**Table of lattice parameter a and band gap for crystals of space group R-3m that contain oxygen**

The following table summarises lattice parameter a and band gap for 10 crystals of space group R-3m that contain oxygen. The values were computed in CP2K 2026.2 at the rev-vdW-DF2 level.

```json
[
  {"crystal": "LaCuO2", "a (Å)": 3.866, "band gap (eV)": 2.62},
  {"crystal": "RbLuO2", "a (Å)": 3.434, "band gap (eV)": 0.26},
  {"crystal": "LuAgO2", "a (Å)": 3.402, "band gap (eV)": 1.98},
  {"crystal": "NaScO2", "a (Å)": 3.161, "band gap (eV)": 4.06},
  {"crystal": "NbO2", "a (Å)": 3.140, "band gap (eV)": 0.00},
  {"crystal": "LiGaO2", "a (Å)": 2.948, "band gap (eV)": 3.65},
  {"crystal": "LiTiO2", "a (Å)": 2.903, "band gap (eV)": 0.00},
  {"crystal": "CoPdO2", "a (Å)": 2.842, "band gap (eV)": 0.00},
  {"crystal": "CoPtO2", "a (Å)": 2.837, "band gap (eV)": 0.00},
  {"crystal": "LiAlO2", "a (Å)": 2.820, "band gap (eV)": 6.26}
]
```

A mean band gap of 3.30 eV is obtained for the 3 crystals that contain lithium, compared with 1.27 eV for the rest. The band gap and the lattice parameter a do not appear to be related in any clear way here.